For 9 crystals that contain silicon, volume per atom and density as calculated with PBE using VASP. The mean atomic mass is not calculated but taken from the formula.

\begin{tabular}{lrrrr}
\hline
crystal & structure & volume per atom (Å³) & mean atomic mass (u) & density (g/cm³) \\
\hline
SiSbSe & Fmm2 & 35.31 & 76.3 & 3.587 \\
SiGe2 & Pn-3m & 25.80 & 57.8 & 3.719 \\
Mo3Si4 & P4/mmm & 18.92 & 57.2 & 5.018 \\
Si3F4 & F-43m & 15.77 & 22.9 & 2.411 \\
Si5S & P-62m & 15.06 & 28.7 & 3.170 \\
VSi2 & P4/nmm & 13.88 & 35.7 & 4.271 \\
Si3B & P-62m & 13.57 & 23.8 & 2.908 \\
Si2NF2 & I4/mmm & 12.55 & 21.6 & 2.863 \\
Si4N & P-3m1 & 12.43 & 25.3 & 3.377 \\
\hline
\end{tabular}

The largest volume per atom belongs to SiSbSe at 35.31 Å³, the smallest volume per atom to Si4N at 12.43 Å³. Where mean atomic mass is higher, volume per atom is mostly larger as well. For VSi2 the mean atomic mass is higher than for Si3F4 (35.7 u, 22.9 u), but the volume per atom is smaller (13.88 Å³, 15.77 Å³).